Table of density, formation energy and lattice parameter a for crystals of space group Fd-3m that contain carbon

Each row is one of 11 crystals of space group Fd-3m that contain carbon. The columns hold density, formation energy and lattice parameter a. The values come from PBEsol calculations run in VASP 6.6.1.

| crystal | density (g/cm³) | formation energy (eV/atom) | a (Å) |
|---|---|---|---|
| Ti2C | 4.58 | -0.72 | 8.550 |
| NbVC2 | 7.04 | -0.54 | 8.589 |
| RbOs2C6 | 5.20 | 1.81 | 11.118 |
| Nb2CN | 8.14 | -0.96 | 8.843 |
| Hf2CN | 13.49 | -1.57 | 9.104 |
| Fe3C4 | 5.62 | 1.12 | 7.986 |
| ZrHfC2 | 9.77 | -0.98 | 9.277 |
| Nb2C | 7.92 | -0.47 | 8.724 |
| ZrTaC2 | 10.45 | -0.85 | 9.097 |
| Mo2C | 9.31 | -0.14 | 8.350 |
| V2C | 5.87 | -0.43 | 8.020 |

The formation energy ranges from -1.57 eV/atom for Hf2CN to 1.81 eV/atom for RbOs2C6. Crystals with a higher formation energy mostly have a lower density. Mo2C and Ti2C are one exception to this. The formation energy of Mo2C is higher (-0.14 eV/atom against -0.72 eV/atom). Its density is higher (9.31 g/cm³ against 4.58 g/cm³).